**Young's modulus, band gap and bulk modulus of crystals of space group R-3m**

Using PBE+D3(BJ) in the unnamed plane-wave code, we calculated the Young's modulus, band gap and bulk modulus of 12 crystals of space group R-3m, and the results are listed below.

| crystal | Young's modulus (GPa) | band gap (eV) | bulk modulus (GPa) |
|---|---|---|---|
| BP | 371 | 0.771 | 169 |
| V2Mo2O11 | 80 | 0.740 | 57 |
| As | 106 | 0.000 | 57 |
| Ta2W2O11 | 67 | 2.894 | 52 |
| NaAsSe2 | 74 | 0.779 | 47 |
| Sb2Te3 | 65 | 0.000 | 40 |
| Sb2Se3 | 65 | 0.000 | 40 |
| NaBiSe2 | 60 | 1.140 | 40 |
| In2Se3 | 54 | 0.000 | 40 |
| Bi3SbS6 | 59 | 0.385 | 37 |
| Bi2S3 | 59 | 0.569 | 37 |
| GaS | 53 | 1.486 | 34 |

On average, the band gap is 0.128 eV for the 3 crystals that contain antimony, and 0.931 eV for the others. Knowing the bulk modulus of a crystal in this set tells you little about its band gap.